The table below lists the lattice parameter a and formation energy of 10 crystals of space group Pc that contain sulfur, all calculated with r2SCAN in VASP.

| crystal | a (Å) | formation energy (eV/atom) |
|---|---|---|
| SnSeS | 6.629 | -0.3996 |
| Li2MgSnSe3S | 6.685 | -1.1480 |
| ZnCd2HgS4 | 7.060 | -0.6786 |
| Ga2Cu2Te3S | 7.160 | -0.4028 |
| Li2MgSnS4 | 6.443 | -1.2407 |
| Cd2Pb2TeSe2S | 7.450 | -0.5961 |
| CdCu2SnSe2S2 | 6.879 | -0.4896 |
| Cu3PS4 | 6.002 | -0.2417 |
| Li2ZnSnS4 | 6.388 | -1.0698 |
| HfSnS4 | 6.135 | -0.9669 |

We find no obvious pattern linking the formation energy to the lattice parameter a across the table. The mean formation energy reaches -1.1528 eV/atom in the 3 crystals that contain lithium and -0.5393 eV/atom in the remaining crystals. Between Li2MgSnS4, at -1.2407 eV/atom, and Cu3PS4, at -0.2417 eV/atom, lie the formation energies of all the other crystals.